**Films that contain sodium and their electron affinity, ionisation energy and minimum direct gap**

The table below lists the electron affinity, ionisation energy and minimum direct gap of 13 films that contain sodium, calculated with HSE06 in VASP 6.6.1. Structural relaxation preceded the calculations and was done with PBEsol.

| crystal | crystal structure | film | electron affinity (eV) | ionisation energy (eV) | minimum direct gap (eV) |
|---|---|---|---|---|---|
| NaAsClF5(001) | – | 8 Å, Cl at the surface | 3.909 | 9.35 | 5.450 |
| NaBiS2(11-20) | R-3m | 6.1 Å | 3.853 | 4.82 | 0.964 |
| Na6BiSb(11-20) | P-6m2 | 13.4 Å | 3.308 | 3.77 | 0.466 |
| Na2LiBi(10-10) | – | 9 Å, Li at the surface | 3.295 | 3.62 | 0.325 |
| Na2BiSbS4(11-20) | – | 8 Å, Sb at the surface | 2.854 | 5.26 | 2.603 |
| Na3Bi(110) | Fm-3m | 5.4 Å | 2.757 | 3.13 | 0.375 |
| NaNO2(100) | Imm2 | 8.9 Å | 2.470 | 6.67 | 4.375 |
| NaSnN(11-20) | P6_3mc | 6.6 Å | 2.439 | 3.79 | 1.357 |
| KNa2I3(001) | – | 10 Å, Na at the surface | 2.342 | 6.84 | 4.496 |
| NaLi5P2(11-20) | P3m1 | 6.5 Å | 2.236 | 3.78 | 1.549 |
| NaI(110) | rock salt | 6.8 Å | 2.172 | 6.11 | 3.938 |
| NaAlO2(11-20) | R-3m | 8.6 Å | 1.607 | 6.13 | 4.540 |
| NaHO(010) | P2_1/m | 10.1 Å | 1.319 | 5.29 | 4.112 |

There is a tendency for the minimum direct gap to be larger where the ionisation energy is higher. Compared with NaLi5P2(11-20), NaBiS2(11-20) has the higher ionisation energy (4.82 eV against 3.78 eV), but its minimum direct gap, 0.964 eV, is smaller than the 1.549 eV of NaLi5P2(11-20). At 9.35 eV, the ionisation energy of NaAsClF5(001) is the highest in the table, while Na3Bi(110) has the lowest, 3.13 eV.